Computed densities of states near the Fermi level for crystals that contain tungsten

For 14 crystals that contain tungsten, the densities of states near the Fermi level were calculated with HSE06 using the unnamed code, and the results are collected below. All calculations used structures relaxed beforehand with r2SCAN. The mean atomic mass was obtained from the formula of each crystal, not calculated.

```
crystal    structure  DOS within 0.2 eV of the Fermi level (states/eV per atom)  mean atomic mass (u)
TiW            Fd-3m                                                      1.036                 115.9
TaW            Fd-3m                                                      0.643                 182.4
Ta3WMo2       P4/mmm                                                      0.639                 153.1
Ir4W            I4/m                                                      0.627                 190.5
IrRuWMo         Pmmm                                                      0.585                 143.3
Al2WMo5        P-4m2                                                      0.379                  89.7
HfWSi           Ima2                                                      0.356                 130.1
Ta2WMoN4        Pmm2                                                      0.341                  87.2
Ti2TaWSi4       Pmm2                                                      0.328                  71.6
WSiGe           F222                                                      0.304                  94.9
TiVWSi6           P2                                                      0.290                  50.1
W2P3           P-6m2                                                      0.178                  92.1
WB3             R-3m                                                      0.073                  54.1
TiW2CN2         Amm2                                                      0.027                  75.9
```

- The mean atomic mass is usually higher where the density of states near the Fermi level is higher.
- TiW runs against this trend: its density of states near the Fermi level is higher than that of Ir4W (1.036 states/eV per atom against 0.627 states/eV per atom), yet its mean atomic mass is lower (115.9 u against 190.5 u).
- Values of density of states near the Fermi level range from 0.027 states/eV per atom for TiW2CN2 to 1.036 states/eV per atom for TiW.